## Electron affinity, band gap and ionisation energy of sheets that contain chlorine from calculation

The table below lists the electron affinity, band gap and ionisation energy of 10 sheets that contain chlorine. I calculated all values with HSE06@PBE in GPAW 26.7.0. The geometries were fixed in advance by a relaxation with rev-vdW-DF2, and these calculations used them as they were.

| crystal | form | electron affinity (eV) | band gap (eV) | ionisation energy (eV) |
|---|---|---|---|---|
| CaCl2 | 3 layers | 1.8 | 7.1 | 8.92 |
| MgCl2 | 3 layers | 2.0 | 7.1 | 9.05 |
| ZnCl2 | 2 layers | 3.0 | 5.8 | 8.85 |
| CdSnCl4 | single layer | 3.4 | 3.9 | 7.34 |
| PbCl2 | parallel, Cl over a deeper Cl | 4.1 | 3.9 | 7.93 |
| WCl2O2 | single layer | 5.7 | 3.3 | 9.00 |
| Ag2ReCl6 | single layer | 4.8 | 2.5 | 7.29 |
| MoCl3 | single layer | 4.3 | 1.7 | 5.91 |
| Ge2NCl | single layer | 4.3 | 1.4 | 5.73 |
| GeSnPCl | 2 layers | 4.4 | 1.4 | 5.80 |

On the whole, the band gap is larger where the ionisation energy is higher, though not in every case. Compare WCl2O2 with ZnCl2. Although WCl2O2 has the higher ionisation energy, 9.00 eV against 8.85 eV, its band gap of 3.3 eV is smaller than that of ZnCl2, 5.8 eV. In ionisation energy, MgCl2 and WCl2O2 are nearly twins (9.05 eV and 9.00 eV). In band gap they are not, with 7.1 eV for MgCl2 and 3.3 eV for WCl2O2.